## Results for crystals that contain indium: bulk modulus, shear modulus and formation energy

The table lists bulk modulus, shear modulus and formation energy for 10 crystals that contain indium, calculated with PET-MAD-S 1.6+D3(BJ) in UPET 0.3.1. Only the mean atomic mass is not a calculated quantity, as it is set by the formula.

| crystal | bulk modulus (GPa) | shear modulus (GPa) | mean atomic mass (u) | formation energy (eV/atom) |
|---|---|---|---|---|
| Sc4AlGaIn2N8 (Cm) | 217 | 135.30 | 39 | −1.34 |
| Y2Sc2GaInN6 (C2) | 163 | 58.41 | 45 | −1.44 |
| Al2Ga2InAs5 (R3m) | 65 | 36.50 | 68 | −0.47 |
| GaIn3P4 (P-43m) | 70 | 35.25 | 67 | −0.38 |
| AlGa2InSb4 (P3m1) | 49 | 26.09 | 96 | −0.19 |
| Al2InBi3 (I-4m2) | 44 | 22.39 | 133 | 0.01 |
| GaInSeS (Cm) | 32 | 17.35 | 74 | −0.72 |
| InBiSb4Te9 (Cm) | 30 | 16.98 | 131 | −0.22 |
| Ga2In2TeSeS2 (P3) | 24 | 13.33 | 80 | −0.61 |
| InAgTeSe (I2_12_12_1) | 46 | 12.61 | 107 | −0.41 |

Sc4AlGaIn2N8 shows the highest bulk modulus here (217 GPa), while Ga2In2TeSeS2 shows the lowest (24 GPa). A higher bulk modulus mostly goes with a higher shear modulus.

This does not hold for InAgTeSe and GaInSeS. Although InAgTeSe has the higher bulk modulus (46 GPa against 32 GPa), its shear modulus of 12.61 GPa is lower than the 17.35 GPa of GaInSeS. Averaged over the 3 crystals that contain tellurium, the bulk modulus is 33 GPa. For the rest it is 91 GPa.